For 13 crystals that contain zirconium, we calculated band gap and formation energy with r2SCAN+D3(BJ), using GPAW. The results are given in the following table.

| crystal | structure | band gap (eV) | formation energy (eV/atom) |
|---|---|---|---|
| ZrMo3S8 | P-6m2 | 0.00 | -1.1485 |
| ZrTaS4 | P2/m | 0.00 | -1.5532 |
| ZrTe2S | P2_1/m | 0.00 | -1.0371 |
| ZrHfSnTe6 | P3m1 | 0.00 | -0.7283 |
| ZrTaW2S8 | Pmm2 | 0.00 | -1.1712 |
| ZrHfTaNbSe8 | P2/m | 0.00 | -1.2232 |
| ZrSn3Te8 | Cm | 0.00 | -0.3505 |
| ZrTi2S6 | P-3m1 | 0.37 | -1.6636 |
| ZrHf3Se8 | P-1 | 0.74 | -1.5672 |
| ZrHf4Se10 | C2/m | 0.75 | -1.5660 |
| ZrHfS4 | P1 | 1.23 | -1.8976 |
| Zr2Hf3S10 | C2/m | 1.23 | -1.8998 |
| ZrPbBr6 | P312 | 2.90 | -1.6150 |

- When the crystals are compared pairwise, the one with the larger band gap mostly has the lower formation energy.
- Against this trend, ZrHf4Se10 has a larger band gap than ZrTi2S6 (0.75 eV versus 0.37 eV), and still the formation energy of ZrHf4Se10 is higher: -1.5660 eV/atom against -1.6636 eV/atom.
- Among these crystals, ZrSn3Te8 has the highest formation energy (-0.3505 eV/atom), while Zr2Hf3S10 has the lowest (-1.8998 eV/atom).
- Averaged over the 3 crystals that contain tellurium, the formation energy is -0.7053 eV/atom. For the remaining crystals the average is -1.5305 eV/atom.